The table lists the electron affinity, mean nearest-neighbour distance and band gap of 16 films with (110) faces, calculated with r2SCAN in GPAW.

```
crystal       crystal structure                    film  electron affinity (eV)  mean nearest-neighbour distance (Å)  band gap (eV)
Cs2IBr(110)              P4/mmm                   6.2 Å                    0.97                                 3.71            4.4
NaI(110)              rock salt                   9.1 Å                    1.97                                 3.11            4.0
NaBr(110)             rock salt                  10.5 Å                    1.80                                 2.91            4.4
SrMgSe2(110)             P4/mmm                   5.9 Å                    2.89                                 2.77            2.1
AlSb(110)           zinc blende                  11.0 Å                    4.26                                 2.65            0.8
LiMgAs(110)        half-Heusler                   4.4 Å                    2.63                                 2.58            2.0
MgSnAs2(110)              I-42d                   6.5 Å                    4.61                                 2.57            0.7
Ga2SbAs(110)                  –  8 Å, Sb at the surface                    3.86                                 2.47            0.8
AlAs(110)           zinc blende                  18.1 Å                    4.29                                 2.45            1.3
GaAs(110)           zinc blende                  12.1 Å                    3.98                                 2.44            1.2
TlCuSe2(110)              I-42d                   8.3 Å                    4.76                                 2.43            0.3
Ga2GeS(110)               I-42d                  15.8 Å                    3.94                                 2.41            1.2
CuBr(110)           zinc blende                   6.1 Å                    4.04                                 2.38            1.4
ZnS(110)            zinc blende                   3.8 Å                    2.98                                 2.24            3.3
HfO2(110)              P4_2/mnm                  10.4 Å                    4.02                                 2.02            3.2
SrC2(110)                I4/mmm                  14.6 Å                    2.80                                 1.76            2.0
```

In most cases, the electron affinity is smaller where the band gap is larger. CuBr(110) departs from this trend: its band gap of 1.4 eV exceeds the 0.8 eV of Ga2SbAs(110), yet its electron affinity of 4.04 eV is larger than the 3.86 eV of Ga2SbAs(110). The mean electron affinity is 2.27 eV among the 3 crystals that contain bromine and 3.61 eV among the others.